The formation energy, mean nearest-neighbour distance and effective hole mass of 10 crystals that contain lithium are shown below. They were computed with SIESTA 5.4.2 at the PBE+D3(BJ) level.

| crystal | structure | formation energy (eV/atom) | mean nearest-neighbour distance (Å) | hole mass (mₑ) |
|---|---|---|---|---|
| Na3LiBr4 | Pm-3m | -1.882 | 2.9037 | 0.94 |
| LiAgGeS3 | P2_1 | -0.647 | 2.2995 | 1.74 |
| Ba2NaLiSb2 | P-62m | -0.981 | 3.2504 | 0.21 |
| Ba2NaLiAs2 | P-62m | -1.037 | 3.0765 | 0.26 |
| Ba2NaLiP2 | P-62m | -0.970 | 3.0044 | 0.30 |
| Ba2NaLiBi2 | P-62m | -0.887 | 3.3044 | 0.15 |
| Li2Bi2SO3 | Imm2 | -1.234 | 2.2759 | 0.74 |
| BaLiP | P-62m | -0.989 | 2.9959 | 0.28 |
| LiAgCl2 | R-3m | -1.317 | 2.6096 | 0.99 |
| BaLiTeF | P4/nmm | -2.492 | 2.7193 | 0.65 |

The table shows a tendency. The larger the mean nearest-neighbour distance, the smaller the effective hole mass, in most cases. LiAgCl2 goes against this tendency when set beside Li2Bi2SO3. Its mean nearest-neighbour distance is larger (2.6096 Å against 2.2759 Å). Its effective hole mass is larger (0.99 mₑ against 0.74 mₑ). The mean nearest-neighbour distance increases steadily along the series Ba2NaLiP2 3.0044 Å, Ba2NaLiAs2 3.0765 Å, Ba2NaLiSb2 3.2504 Å, Ba2NaLiBi2 3.3044 Å.

These calculations do not tell whether each crystal can be made. Some are known only on paper.